Here 14 crystals that contain tin appear with their minimum direct gap, volume per atom and maximum zone-centre phonon frequency without LO shift, each computed with PBE using VASP.

| crystal | structure | minimum direct gap (eV) | volume per atom (Å³) | max. phonon at Γ, no LO shift (cm⁻¹) |
|---|---|---|---|---|
| GeSnSe2 | Cm | 0.2 | 26.0 | 166.15 |
| CdSn2S3 | P-3m1 | 0.3 | 23.7 | 229.42 |
| SnPbTe2 | R-3m | 0.4 | 34.2 | 104.67 |
| ZnAg2SnO4 | C2/m | 0.5 | 14.1 | 596.19 |
| NbAlSn2O6 | P4/mmm | 0.6 | 12.3 | 694.64 |
| ZnSnN2 | R-3m | 0.6 | 11.6 | 528.24 |
| HfNiSn | half-Heusler | 1.1 | 19.1 | 219.05 |
| CsRbSnBr6 | F-43m | 1.4 | 38.3 | 197.65 |
| TiSn3O8 | I-42m | 1.8 | 11.5 | 687.71 |
| NaLaSn2O6 | P4/mmm | 1.9 | 13.6 | 732.67 |
| TiGe2SnO6 | Pmm2 | 2.0 | 13.9 | 846.50 |
| Cs4SnS4 | P-43m | 2.2 | 40.2 | 306.29 |
| CaSnO3 | cubic perovskite | 2.3 | 13.4 | 706.55 |
| CdSnF6 | R-3 | 3.9 | 16.7 | 568.13 |

In most pairs of crystals, the one with the larger volume per atom has the lower maximum zone-centre phonon frequency without LO shift. TiGe2SnO6 and ZnSnN2 go against this tendency: TiGe2SnO6 has the larger volume per atom (13.9 Å³ against 11.6 Å³), yet its maximum zone-centre phonon frequency without LO shift is higher (846.50 cm⁻¹ against 528.24 cm⁻¹). Of all entries, TiGe2SnO6 reaches the highest maximum zone-centre phonon frequency without LO shift (846.50 cm⁻¹), while SnPbTe2 stays at the lowest (104.67 cm⁻¹). The 6 crystals that contain oxygen have a mean maximum zone-centre phonon frequency without LO shift of 710.71 cm⁻¹, the others one of 289.95 cm⁻¹. Such calculations leave open whether all these crystals can be made, and several of them exist only as calculated structures.